A table of net spin moments per atom for crystals of three elements

What follows is a table of 10 crystals of three elements together with their net spin moments per atom. The values are not measured but calculated, using r2SCAN as implemented in GPAW. The column of mean atomic masses is derived from the formulae and does not depend on the calculations.

| crystal | structure | net moment per atom (μB) | mean atomic mass (u) |
|---|---|---|---|
| Mn2CdO4 | I4_1/a | 1.143 | 41 |
| KCrS2 | R-3m | 0.750 | 39 |
| V3GaCo4 | I4/mmm | 0.750 | 57 |
| CoRuMo2 | P3m1 | 0.340 | 88 |
| Li6MnCl8 | Fm-3m | 0.333 | 25 |
| Ba3Mn2O8 | R-3m | 0.308 | 50 |
| TiV3O8 | P2/m | 0.250 | 27 |
| VCdO3 | Cmcm | 0.200 | 42 |
| VSnO4 | Pnc2 | 0.167 | 39 |
| MnRh2O4 | spinel | 0.000 | 46 |

As far as this set of crystals is concerned, the net spin moment per atom gives no clear indication of the mean atomic mass. Among these crystals the net spin moment per atom is largest for Mn2CdO4, at 1.143 μB, and smallest for MnRh2O4, at 0.000 μB.